**Calculated density of states near the Fermi level and distance to the site's neighbours of point defects in crystals that contain hafnium**

Using r2SCAN in the unnamed code, we calculated the density of states near the Fermi level and distance to the site's neighbours of 9 point defects in crystals that contain hafnium, and the results are collected in the table below.

| crystal | crystal structure | defect | DOS within 0.4 eV of the Fermi level (states/eV per atom) | mean distance to neighbours (Å) |
|---|---|---|---|---|
| Hf3Ru2 | P6_3/m | Co-doped, cell of 30 atoms | 0.76 | 2.238 |
| HfTa2C3 | Immm | Nb-doped, cell of 30 atoms | 0.26 | 2.268 |
| Hf2TiNbC4 | C2/m | N-doped, cell of 32 atoms | 0.23 | 2.275 |
| HfTiNbN3 | Imm2 | P-doped, cell of 30 atoms | 0.37 | 2.388 |
| Zr2Hf2TiN5 | R3m | Pb-doped, cell of 40 atoms | 0.31 | 2.442 |
| HfTiSi2 | Pmn2_1 | Al-doped, cell of 32 atoms | 0.33 | 2.674 |
| Hf4BiAsP2 | P-6m2 | Y-doped, cell of 32 atoms | 0.32 | 2.678 |
| HfSi2 | Cmcm | 12.5% Ga | 0.16 | 2.708 |
| Zr3Hf3Pd2Si8 | Pm | 6.25% Al | 0.36 | 2.775 |

Of all the crystals here, Zr3Hf3Pd2Si8 with 6.25% Al has the largest distance to the site's neighbours, at 2.775 Å, and Co-doped Hf3Ru2 the smallest distance to the site's neighbours, at 2.238 Å. There is no obvious pattern linking the distance to the site's neighbours to the density of states near the Fermi level in this set.